Density and mean nearest-neighbour distance of crystals that contain nitrogen

SevenNet calculations with SevenNet-l3i5 gave the density and mean nearest-neighbour distance of the 15 crystals that contain nitrogen set out in the table. Unlike the other columns, the mean atomic mass is not a computed quantity but follows from the formula. A caution: some of these crystals exist only on paper, and calculations like these cannot show whether they can be made.

| crystal | structure | density (g/cm³) | mean nearest-neighbour distance (Å) | mean atomic mass (u) |
|---|---|---|---|---|
| GaIn2N3 | P3m1 | 6.457 | 2.08 | 56.90 |
| Zr3NbN4 | Pm-3m | 7.338 | 2.29 | 52.83 |
| VN | WC type | 6.249 | 2.06 | 32.47 |
| AlB2PN2 | Imm2 | 2.184 | 1.60 | 17.93 |
| In8AsN7 | Cm | 6.502 | 2.21 | 68.22 |
| Li16Nb2N8O | R-3 | 2.653 | 2.03 | 15.74 |
| Al2InN3 | Cm | 4.740 | 1.94 | 35.13 |
| HfCrN2 | P-6m2 | 10.257 | 2.16 | 64.62 |
| LaNiBN | P4/nmm | 7.066 | 1.89 | 55.60 |
| La2I2NCl | P-4m2 | 5.512 | 2.97 | 96.85 |
| ZrTaCN | P4/mmm | 10.529 | 2.26 | 74.55 |
| Sc2InN3 | I-4m2 | 4.528 | 2.12 | 41.13 |
| In2PN | Pmc2_1 | 5.550 | 2.29 | 68.66 |
| ZnN2O6 | Pa-3 | 2.836 | 1.36 | 21.04 |
| YGaIn2N4 | I-4 | 5.971 | 2.08 | 55.54 |

Of the crystals listed, La2I2NCl has the largest mean nearest-neighbour distance, at 2.97 Å, whilst ZnN2O6 has the smallest, at 1.36 Å. By and large, the mean nearest-neighbour distance rises with the mean atomic mass. Crystals whose mean atomic mass is higher tend to have a mean nearest-neighbour distance that is larger. It does not hold for HfCrN2 against Zr3NbN4: mean atomic mass 64.62 u against 52.83 u, but mean nearest-neighbour distance 2.16 Å against 2.29 Å, so the mean nearest-neighbour distance of HfCrN2 is smaller.